This table covers 14 crystals that contain carbon. Its columns give the mean nearest-neighbour distance and density, computed with PET-MAD-S 1.6 using UPET. Keep in mind that the mean atomic mass is not computed. It is fixed by the formula.

| crystal | structure | mean nearest-neighbour distance (Å) | density (g/cm³) | mean atomic mass (u) |
|---|---|---|---|---|
| Li3SnC2 | Imm2 | 1.94 | 2.7 | 27 |
| Al7CCl12 | R-3 | 2.31 | 2.4 | 31 |
| Si6GeC | R3 | 2.13 | 3.2 | 32 |
| Ti4C3 | Cmmm | 2.12 | 4.6 | 33 |
| ZrSiC2 | P3m1 | 1.99 | 4.5 | 36 |
| Si8Ge7C | F-43m | 2.25 | 3.9 | 47 |
| Si5Ge4SnC2 | Cm | 2.13 | 4.4 | 48 |
| NbC | WC type | 2.28 | 7.5 | 52 |
| TaNbVC3 | P-3m1 | 2.17 | 9.5 | 60 |
| HfTiCN | Cm | 2.18 | 9.5 | 63 |
| Hf3Ti3CN5 | P2/m | 2.18 | 9.8 | 63 |
| SnC | R3m | 2.18 | 6.7 | 65 |
| WMoSiC | Pmm2 | 2.29 | 10.3 | 80 |
| Hf2Ta3C5 | C2/m | 2.24 | 13.8 | 96 |

In the table, Hf2Ta3C5 has the highest density. That value is 13.8 g/cm³. At the other end sits Al7CCl12, with 2.4 g/cm³. Put the mean atomic mass next to the density. Where the mean atomic mass is higher, the density is mostly higher as well. Not every pair follows this. For SnC, the mean atomic mass is 65 u, above the 60 u of TaNbVC3. But the density of SnC is 6.7 g/cm³, which is lower than the 9.5 g/cm³ of TaNbVC3. SnC has the heavier atoms, yet it is less dense than TaNbVC3. The reason is that its atoms take up more room. Its volume per atom is 16.080 Å³, against 10.472 Å³ for TaNbVC3. Density is mean atomic mass over volume per atom. So the extra volume outweighs the extra mass. Group the crystals. The 3 that contain hafnium have a mean density of 11.0 g/cm³. The remaining ones have a mean of 5.4 g/cm³.